Formation energy, Young's modulus and longitudinal speed of sound across a set of crystals that contain vanadium

In MACE, with MACE-MPA-0, the formation energy, Young's modulus and longitudinal speed of sound were calculated for 19 crystals that contain vanadium, and the table reports the results.

| crystal | formation energy (eV/atom) | Young's modulus (GPa) | longitudinal speed of sound (km/s) |
|---|---|---|---|
| HfVSe4 (Pc) | −0.804 | 57 | 3.21 |
| VPt4Ge (P-6m2) | −0.327 | 89 | 3.89 |
| Zr2V3Ni (R-3m) | −0.104 | 97 | 5.04 |
| TaVMo (P3m1) | −0.054 | 170 | 5.32 |
| V8Au (I4/mmm) | −0.019 | 135 | 5.39 |
| Ta4NbVN6 (P3) | −0.969 | 219 | 5.39 |
| VPd3 (Cu3Au type) | −0.234 | 237 | 5.42 |
| TiTa2VC2 (P3m1) | −0.590 | 205 | 5.52 |
| Hf3VN4 (Pm-3m) | −1.634 | 341 | 6.09 |
| TiVFe2 (P4/mmm) | −0.267 | 209 | 6.16 |
| VW2Si3Ge3 (Cm) | −0.202 | 332 | 6.24 |
| VMnP2 (Pmn2_1) | −0.656 | 203 | 6.35 |
| V13Co3 (P4/mmm) | −0.092 | 171 | 6.50 |
| VWCN (P3m1) | −0.359 | 361 | 6.82 |
| Ta4VC5 (C2/m) | −0.605 | 507 | 6.92 |
| V5WN6 (C2/m) | −0.854 | 286 | 7.32 |
| Zr3VCN3 (Amm2) | −1.336 | 308 | 7.55 |
| NbVCN (Pm) | −0.556 | 290 | 8.18 |
| VMn3Al2B4 (Cm) | −0.528 | 351 | 8.62 |

- Taken over the whole table, a higher Young's modulus is mostly found together with a higher longitudinal speed of sound.
- An exception is V13Co3 against VPd3: V13Co3 has the higher longitudinal speed of sound of the two (6.50 km/s against 5.42 km/s), yet its Young's modulus of 171 GPa is lower than that of VPd3 (237 GPa).
- Of the entries, 5 contain carbon, and their mean longitudinal speed of sound is 7.00 km/s, compared with 5.78 km/s for the remaining crystals.